Here we turn to 10 crystals of space group P2/m that contain nitrogen, whose maximum zone-centre phonon frequency without LO shift, volume per atom, lattice parameter b and minimum optical phonon frequency were calculated with r2SCAN. All calculations were made in VASP 6.6.1, and the table below sets out the results.

| crystal | max. phonon at Γ, no LO shift (cm⁻¹) | volume per atom (Å³) | b (Å) | min. optical phonon at Γ (cm⁻¹) |
|---|---|---|---|---|
| ScAl2GaN4 | 741.6 | 9.4 | 2.988 | 157.4 |
| ScAl2InN4 | 680.0 | 10.1 | 3.062 | 156.1 |
| YScAl2N4 | 697.3 | 10.6 | 3.123 | 118.4 |
| ScAlIn2N4 | 658.6 | 11.3 | 3.180 | 125.5 |
| Y2AlGaN4 | 629.1 | 11.7 | 3.242 | 48.5 |
| Y2ScAlN4 | 655.5 | 12.3 | 3.259 | -60.6 |
| Y2ScGaN4 | 631.2 | 12.6 | 3.273 | -101.7 |
| LuScIn2N4 | 609.3 | 12.6 | 3.317 | 98.9 |
| Y2AlInN4 | 642.1 | 12.6 | 3.337 | -90.3 |
| Y2ScInN4 | 584.6 | 13.4 | 3.366 | 106.7 |

The lattice parameter b spans a range from 2.988 Å for ScAl2GaN4 up to 3.366 Å for Y2ScInN4. On the whole, the volume per atom is larger where the lattice parameter b is larger. This is a tendency, not a strict law. Along the series Y2ScAlN4 3.259 Å, Y2ScGaN4 3.273 Å, Y2ScInN4 3.366 Å, in which a single element moves down its group, the lattice parameter b goes up with every step. Where a frequency in the table carries a minus sign, the frequency is in fact imaginary. This indicates that the crystal is not stable in the structure used for the calculation.